**Computed minimum direct gaps across crystals of three elements**

Calculated minimum direct gaps are given for 18 crystals of three elements, using LAK as implemented in VASP. The structures used here come from relaxations with HSE06. The mean atomic mass is not a calculated result but follows from the formula.

```json
[
  {"crystal": "Sc2AlN3 (C2/c)", "minimum direct gap (eV)": 2.2, "mean atomic mass (u)": 26},
  {"crystal": "SrAg2S2 (I4_1/amd)", "minimum direct gap (eV)": 2.7, "mean atomic mass (u)": 73},
  {"crystal": "Ga2In3P5 (I-4m2)", "minimum direct gap (eV)": 1.9, "mean atomic mass (u)": 64},
  {"crystal": "NbAlO4 (C2/m)", "minimum direct gap (eV)": 4.5, "mean atomic mass (u)": 31},
  {"crystal": "Al2BAs3 (Imm2)", "minimum direct gap (eV)": 1.7, "mean atomic mass (u)": 48},
  {"crystal": "CuInS2 (I-42d)", "minimum direct gap (eV)": 0.7, "mean atomic mass (u)": 61},
  {"crystal": "Si5SnN8 (Pm)", "minimum direct gap (eV)": 4.2, "mean atomic mass (u)": 27},
  {"crystal": "LaAlO3 (R-3c)", "minimum direct gap (eV)": 4.8, "mean atomic mass (u)": 43},
  {"crystal": "Sc2InN3 (C2/c)", "minimum direct gap (eV)": 2.1, "mean atomic mass (u)": 41},
  {"crystal": "BiFeO3 (R3c)", "minimum direct gap (eV)": 2.3, "mean atomic mass (u)": 63},
  {"crystal": "Si3Sn3N8 (Pm)", "minimum direct gap (eV)": 2.4, "mean atomic mass (u)": 39},
  {"crystal": "ScGaN2 (R-3m)", "minimum direct gap (eV)": 3.5, "mean atomic mass (u)": 36},
  {"crystal": "Sc2GaN3 (C2/c)", "minimum direct gap (eV)": 2.1, "mean atomic mass (u)": 34},
  {"crystal": "SiGe6O8 (F-43m)", "minimum direct gap (eV)": 3.1, "mean atomic mass (u)": 39},
  {"crystal": "Li9BiSb2 (Immm)", "minimum direct gap (eV)": 0.9, "mean atomic mass (u)": 43},
  {"crystal": "SrB2C2 (I4/mcm)", "minimum direct gap (eV)": 0.9, "mean atomic mass (u)": 27},
  {"crystal": "LiTaO3 (R3c)", "minimum direct gap (eV)": 4.6, "mean atomic mass (u)": 47},
  {"crystal": "BiVO4 (I4_1/amd)", "minimum direct gap (eV)": 3.2, "mean atomic mass (u)": 54}
]
```

In this set, mean atomic mass and minimum direct gap appear unrelated. On average, minimum direct gap is 3.8 eV for the 6 crystals that contain oxygen and 2.1 eV for the rest. Across the set, minimum direct gap spans 0.7 eV (CuInS2) to 4.8 eV (LaAlO3).